This section looks at 8 films that contain tungsten. For each of them, the surface energy and density of states near the Fermi level were calculated with r2SCAN, using GPAW 26.7.0.

| crystal | crystal structure | film | surface energy (J/m²) | DOS within 0.2 eV of the Fermi level (states/eV per atom) |
|---|---|---|---|---|
| WMo(010) | Cmme | 8.9 Å | 3.2 | 0.728 |
| TaWMo3(010) | Cm | 8.9 Å | 3.1 | 0.727 |
| AlWMo(100) | I4mm | 4.8 Å | 3.1 | 0.954 |
| VWSi4(010) | Cmmm | 3.9 Å | 2.4 | 1.076 |
| WGe2(100) | I4/mmm | 6.6 Å | 2.1 | 0.728 |
| WN(11-20) | WC type | 8.5 Å | 1.8 | 0.457 |
| NbWSi2Ge2(100) | C2/m | 4.1 Å | 1.7 | 0.718 |
| TiWO4(100) | Pmn2_1 | 4.3 Å | 1.6 | 0.322 |

Of the crystals in the table, WMo(010) has the highest surface energy, at 3.2 J/m², and TiWO4(100) has the lowest surface energy, at 1.6 J/m². When the crystals are compared, those with a higher surface energy usually also show a higher density of states near the Fermi level, though there may be exceptions. WMo(010) and VWSi4(010) go against this tendency. WMo(010) has the higher surface energy of the two (3.2 J/m² against 2.4 J/m²), but its density of states near the Fermi level (0.728 states/eV per atom) is lower than that of VWSi4(010) (1.076 states/eV per atom). A mean surface energy of 3.1 J/m² is found for the 3 crystals that contain molybdenum, while the other crystals have a mean of 1.9 J/m².